A table of Fermi velocity, density of states near the Fermi level and mean nearest-neighbour distance for crystals of two elements

We calculated the Fermi velocity, density of states near the Fermi level and mean nearest-neighbour distance of 11 crystals of two elements using PBE+U as implemented in VASP 6.6.1. The table below collects the values.

| crystal | structure | mean Fermi velocity (×10⁵ m/s) | DOS within 0.2 eV of the Fermi level (states/eV per atom) | mean nearest-neighbour distance (Å) |
|---|---|---|---|---|
| GdS | rock salt | 8.9 | 0.44 | 2.804 |
| FeO | rock salt | 3.2 | 0.65 | 2.154 |
| MgB2 | P6/mmm | 8.3 | 0.23 | 2.017 |
| CoO | rock salt | 0.8 | 2.00 | 2.123 |
| LaS | rock salt | 6.9 | 0.58 | 2.939 |
| LuS | rock salt | 9.1 | 0.42 | 2.689 |
| ZrS | rock salt | 7.7 | 0.71 | 2.614 |
| CuO | P4_2/mmc | 3.4 | 0.50 | 1.943 |
| CuS | P4_2/mmc | 6.8 | 0.37 | 2.297 |
| CuSe | P4_2/mmc | 7.9 | 0.36 | 2.430 |
| HoBi | rock salt | 1.4 | 1.53 | 3.198 |

At one end of the range was CoO, with a density of states near the Fermi level of 2.00 states/eV per atom. At the other was MgB2, with 0.23 states/eV per atom. The Fermi velocity and the density of states near the Fermi level tended to move in opposite directions in this table. The tendency did not hold for ZrS and CuO. Although ZrS had the higher Fermi velocity, 7.7 ×10⁵ m/s against 3.4 ×10⁵ m/s, its density of states near the Fermi level was higher (0.71 states/eV per atom against 0.50 states/eV per atom). The comparison of GdS with CuS turned up a further case. The Fermi velocity of GdS was higher (8.9 ×10⁵ m/s versus 6.8 ×10⁵ m/s), and yet the density of states near the Fermi level of GdS was higher (0.44 states/eV per atom versus 0.37 states/eV per atom). The series CuO 0.50 states/eV per atom, CuS 0.37 states/eV per atom, CuSe 0.36 states/eV per atom replaced one element by the next one down its group, and the density of states near the Fermi level dropped with each step.